We report the density and Young's modulus of 13 crystals that contain tin. All values were computed with PET-OMat-S+D3(BJ) in UPET 0.3.1.

| crystal | structure | density (g/cm³) | Young's modulus (GPa) |
|---|---|---|---|
| SnO2 | Pbcn | 6.86 | 206.53 |
| GeSn5C4 | I-4 | 6.55 | 164.82 |
| Li2WSnO6 | R3 | 6.46 | 208.55 |
| Hf2SnSe3S3 | Cm | 6.35 | 58.12 |
| Sn2Se3S | P2_1/m | 5.59 | 48.75 |
| SnPbI6 | R3 | 5.51 | 15.37 |
| SnSeS | P3m1 | 5.27 | 50.23 |
| HfSn2SeS5 | Cm | 5.27 | 54.10 |
| Si3GeSn2C4 | P1 | 5.26 | 246.07 |
| Sn4Se3S5 | Cm | 5.05 | 51.15 |
| Cd2GeSnAsP3 | P1 | 4.96 | 78.18 |
| Ge2Sn2SeS7 | P3m1 | 4.39 | 50.13 |
| Si5SnN8 | Pm | 3.90 | 219.16 |

In this set, the Young's modulus does not follow the density in any clear way. A similar density does not imply a similar Young's modulus here. SnSeS and Si3GeSn2C4 have densities of 5.27 g/cm³ and 5.26 g/cm³ but Young's moduli of 50.23 GPa and 246.07 GPa.